# The shear modulus, density and mean nearest-neighbour distance of crystals that contain phosphorus

For 10 crystals that contain phosphorus, the shear modulus, density and mean nearest-neighbour distance were calculated with PBE, using CP2K. The results are collected in the table that follows.

| crystal | shear modulus (GPa) | density (g/cm³) | mean nearest-neighbour distance (Å) |
|---|---|---|---|
| AlInP2 (P-4m2) | 38.85 | 3.6 | 2.4469 |
| Al2AsP (P3m1) | 43.03 | 3.0 | 2.4147 |
| LiPbP (P4_2/mmc) | 9.46 | 5.1 | 2.5609 |
| Al4P3N (P-43m) | 57.70 | 2.5 | 2.1422 |
| Ta3P2C (R32) | 106.26 | 11.8 | 2.4289 |
| Pd8PI (P-4) | 31.93 | 9.9 | 2.4209 |
| OsP2 (Pnnm) | 161.77 | 9.4 | 2.2912 |
| B3AsPN (P3m1) | 83.67 | 4.0 | 1.8050 |
| AlInSbP (Pmm2) | 29.16 | 4.3 | 2.5542 |
| Al3SbAsP (Cm) | 38.56 | 3.5 | 2.4595 |

As a rule, though not without exceptions, the shear modulus falls as the mean nearest-neighbour distance rises. The tendency does not hold everywhere. For AlInP2, the mean nearest-neighbour distance is 2.4469 Å, above the 2.4209 Å of Pd8PI, but the shear modulus of AlInP2, 38.85 GPa, is higher than that of Pd8PI, 31.93 GPa. The spread in shear modulus is bounded by LiPbP, at 9.46 GPa, and OsP2, at 161.77 GPa. Because PBE typically yields slightly larger volumes than measurement, its densities tend to be slightly underestimated.